Using PET-OMat-S in UPET, we calculated the formation energy and volume per atom of 15 crystals of space group P6_3/mmc, and the results are collected in the table below. Mean atomic masses come straight from the formulae rather than from the calculations.

```
crystal	mean atomic mass (u)	formation energy (eV/atom)	volume per atom (Å³)
Co2Pd	74.8	0.20	12.84
Cu2Sn3	96.6	-0.01	21.17
NiAs	66.8	-0.04	17.19
InAu2	169.6	-0.10	19.78
PdGe	89.5	-0.14	20.65
Ba3LiN	86.6	-0.26	41.18
Ti2Ga	55.2	-0.41	16.20
CaH2	14.0	-0.53	11.25
Nb4AlC3	54.3	-0.55	13.15
Pr2Ni2I	105.2	-0.72	25.67
PrAuSn	152.2	-0.79	26.00
Hf2SnC	121.9	-0.81	17.52
Ti3SnC2	47.7	-0.83	13.39
Ti4MoN3	41.2	-1.34	11.44
AlN	20.5	-1.35	9.92
```

No crystal in the table has a volume per atom above that of Ba3LiN, which comes to 41.18 Å³, and none falls below that of AlN, at 9.92 Å³. Where the mean atomic mass is higher, the volume per atom is usually larger as well. The comparison of InAu2 with Ba3LiN goes against the trend. With 169.6 u to 86.6 u, InAu2 has the higher mean atomic mass, but with 19.78 Å³ to 41.18 Å³, its volume per atom is the smaller of the two.